### Germanium-doped crystals: gap between filled and empty levels and maximum atomic spin moment

Here are 10 germanium-doped crystals with their gap between filled and empty levels and maximum atomic spin moment. The values come from PBEsol calculations run in the unnamed plane-wave code.

| crystal | crystal structure | defect | gap between filled and empty levels (eV) | max. spin moment of an atom (μB) |
|---|---|---|---|---|
| KPH2O4 | Fdd2 | Ge-doped, cell of 32 atoms | 0.07 | 0.20 |
| LuAsO4 | I4_1/amd | Ge-doped, cell of 48 atoms | 0.00 | 0.13 |
| FeAg2SnS4 | Fmm2 | Ge-doped, cell of 32 atoms | 0.05 | 3.00 |
| BeS | zinc blende | Ge-doped, cell of 54 atoms | 0.00 | 0.44 |
| AlN | wurtzite | Ge-doped, +2.4% biaxial strain in the (0001) plane, cell of 48 atoms | 0.24 | 0.16 |
| RbKAl2F8 | Cmmm | Ge-doped, cell of 24 atoms | 0.25 | 0.22 |
| Mg3BN3 | P4/mmm | Ge-doped, cell of 56 atoms | 0.00 | 0.13 |
| AuPO4 | C2/c | Ge-doped, cell of 36 atoms | 0.15 | 0.48 |
| V2O5 | Pmmn | Ge-doped, cell of 28 atoms | 0.09 | 0.63 |
| CaFeP2O7 | P-1 | Ge-doped, cell of 44 atoms | 0.00 | 3.51 |

There is no clear trend linking maximum atomic spin moment to gap between filled and empty levels among these crystals.